Using Quantum ESPRESSO 7.5 at the LDA level, we obtain the ionisation energy and electron affinity for 11 films with (110) faces. The table below summarizes them. The geometries rest on PBE, with which we relax each crystal before the calculations reported here.

```
crystal	crystal structure	film	ionisation energy (eV)	electron affinity (eV)
LaH3(110)	Fm-3m	5.9 Å	2.9	1.98
SrH2(110)	fluorite	10.4 Å	3.4	2.31
HfC(110)	zinc blende	10.7 Å	3.5	3.36
MgO(110)	rock salt	7.5 Å	5.0	3.11
SiC(110)	zinc blende	6.2 Å, H-capped	5.3	2.94
InP(110)	zinc blende	10.5 Å	5.4	4.47
CsI(110)	–	11 Å, Cs at the surface	5.4	2.10
Al3PN2(110)	Cmc2_1	15.1 Å	5.9	3.62
CdSe(110)	–	13 Å, Se at the surface	5.9	5.00
Sc2Si2O7(110)	C2/m	10.3 Å	7.5	3.52
SiO2(110)	I-4	18.8 Å	8.4	4.72
```

A higher ionisation energy tends to go with a larger electron affinity in this table. Compare CsI(110) with HfC(110). The ionisation energy of CsI(110) is higher (5.4 eV against 3.5 eV), while its electron affinity is smaller (2.10 eV against 3.36 eV).

Consider SiC(110) and InP(110). Their ionisation energy nearly coincides at 5.3 eV and 5.4 eV, while the electron affinity takes the distinct values 2.94 eV and 4.47 eV. The 3 crystals that contain silicon have a mean ionisation energy of 7.1 eV, the others one of 4.7 eV.